### Calculated distance to the site's neighbours and maximum gap near the Fermi level of point defects in crystals that contain chlorine

The table below gives calculated distance to the site's neighbours and maximum gap near the Fermi level for 10 point defects in crystals that contain chlorine, obtained with PBEsol as implemented in VASP 6.6.1.

```json
[
  {"crystal": "Cs2InAgCl6", "crystal structure": "Fm-3m", "defect": "Ga-doped, cell of 40 atoms", "mean distance to neighbours (Å)": 2.3968, "max. gap near the Fermi level (eV)": 0.7},
  {"crystal": "Cs2MnCl4", "crystal structure": "I4/mmm", "defect": "Sb-doped, cell of 28 atoms", "mean distance to neighbours (Å)": 2.7350, "max. gap near the Fermi level (eV)": 0.8},
  {"crystal": "Mg4AsBr3Cl2", "crystal structure": "P-62m", "defect": "Se-doped, cell of 30 atoms", "mean distance to neighbours (Å)": 2.5397, "max. gap near the Fermi level (eV)": 1.0},
  {"crystal": "TlCl", "crystal structure": "Cmcm", "defect": "12.5% Pb, −0.5% biaxial strain in the (100) plane", "mean distance to neighbours (Å)": 3.2003, "max. gap near the Fermi level (eV)": 2.0},
  {"crystal": "Cs3P2Cl9", "crystal structure": "P-3m1", "defect": "As-doped, cell of 28 atoms", "mean distance to neighbours (Å)": 2.3748, "max. gap near the Fermi level (eV)": 2.0},
  {"crystal": "BaCl2", "crystal structure": "Pnma", "defect": "12.5% Te", "mean distance to neighbours (Å)": 3.6742, "max. gap near the Fermi level (eV)": 2.8},
  {"crystal": "Cs2YAgCl6", "crystal structure": "Fm-3m", "defect": "Se-doped, cell of 30 atoms", "mean distance to neighbours (Å)": 2.6388, "max. gap near the Fermi level (eV)": 3.0},
  {"crystal": "CsRbCl2", "crystal structure": "P4/mmm", "defect": "Te-doped, cell of 32 atoms", "mean distance to neighbours (Å)": 3.6190, "max. gap near the Fermi level (eV)": 3.2},
  {"crystal": "CsCl", "crystal structure": "CsCl type", "defect": "I-doped, cell of 32 atoms", "mean distance to neighbours (Å)": 3.6763, "max. gap near the Fermi level (eV)": 4.8},
  {"crystal": "SrClF", "crystal structure": "P4/nmm", "defect": "Br-doped, cell of 24 atoms", "mean distance to neighbours (Å)": 3.2881, "max. gap near the Fermi level (eV)": 5.6}
]
```

On the whole, maximum gap near the Fermi level and distance to the site's neighbours rise together: where the maximum gap near the Fermi level is larger, the distance to the site's neighbours tends to be larger as well. The trend does not hold for As-doped Cs3P2Cl9 and Sb-doped Cs2MnCl4. Although As-doped Cs3P2Cl9 has the larger maximum gap near the Fermi level of the two (2.0 eV versus 0.8 eV), its distance to the site's neighbours of 2.3748 Å is smaller than that of Sb-doped Cs2MnCl4 (2.7350 Å). Across the set, distance to the site's neighbours ranges from 2.3748 Å for As-doped Cs3P2Cl9 to 3.6763 Å for I-doped CsCl.